All values in this table were calculated with HSE06, using VASP. It covers the band gap, electron affinity and ionisation energy of 7 films that contain indium. The structures were not relaxed in these runs. They had been relaxed earlier with PBEsol.

```
crystal	crystal structure	film	band gap (eV)	electron affinity (eV)	ionisation energy (eV)
InN(11-20)	wurtzite	10.6 Å	1.1	4.74	5.864
In2SbAs(11-20)	R3m	6.7 Å	0.8	4.33	5.078
InAs(10-10)	wurtzite	14.9 Å	1.0	4.16	5.213
InCuTe2(110)	I-42d	8.7 Å	1.5	3.71	5.248
InSb(110)	zinc blende	11.6 Å	1.2	3.70	4.883
GaInSb2(11-20)	P3m1	8.9 Å	1.5	3.63	5.112
In2AsP(11-20)	R3m	4.2 Å	2.3	3.31	5.619
```

The upper end of the band gap range was 2.3 eV, for In2AsP(11-20). The lower end was 0.8 eV, for In2SbAs(11-20). As a rule, where the electron affinity was larger, the band gap was smaller. Against the tendency, InN(11-20) shows a larger electron affinity than In2SbAs(11-20) (4.74 eV vs. 4.33 eV), while its band gap is larger (1.1 eV vs. 0.8 eV).